# Density, volume per atom and band gap for crystals of space group Pm

For 15 crystals of space group Pm, the table shows density, volume per atom and band gap. These are results of r2SCAN+D3(BJ) calculations run in the unnamed plane-wave code. Calculations of this kind do not show whether all of these crystals can be made. Some exist only on paper.

```
crystal      density (g/cm³)  volume per atom (Å³)  band gap (eV)
BiSb3Te6               6.669                  33.4           0.40
NbW3Te4S4              7.879                  22.5           0.00
VMo3Te8                7.554                  24.9           0.00
PtMoSeS3               6.786                  19.0           0.00
Y3AlN4                 4.683                  15.5           2.21
ReW2MoS8               6.990                  17.9           0.00
Nb2CN                  8.043                  10.9           0.00
Al2Bi2Te3S3            5.903                  26.7           0.68
Ta3NbO10               6.846                  13.8           2.58
Mo2SeS3                5.482                  18.5           0.96
Sn2AsPCl2              3.886                  29.5           1.83
Ga2Bi2Te3S3            6.420                  26.8           0.24
In2Bi2Te3S3            6.470                  28.9           0.71
VW3Te4S4               7.795                  22.0           0.00
Ta3VO10                6.725                  13.3           1.80
```

There is no steady trend in the band gap across Al2Bi2Te3S3 0.68 eV, Ga2Bi2Te3S3 0.24 eV, In2Bi2Te3S3 0.71 eV, a series in which one element descends one group. Broadly, as the band gap rises here, the density falls. Ta3NbO10 and Al2Bi2Te3S3 are an exception. The band gap of Ta3NbO10, 2.58 eV, exceeds that of Al2Bi2Te3S3, 0.68 eV, yet the density of Ta3NbO10 is higher: 6.846 g/cm³ against 5.903 g/cm³. Ta3VO10 and Ga2Bi2Te3S3 give one more counter-example. With the larger band gap of the two, 1.80 eV against 0.24 eV, Ta3VO10 still has the higher density: 6.725 g/cm³ against 6.420 g/cm³. The band gap hardly differs between Sn2AsPCl2 and Ta3VO10, 1.83 eV and 1.80 eV. Their density does: 3.886 g/cm³ and 6.725 g/cm³.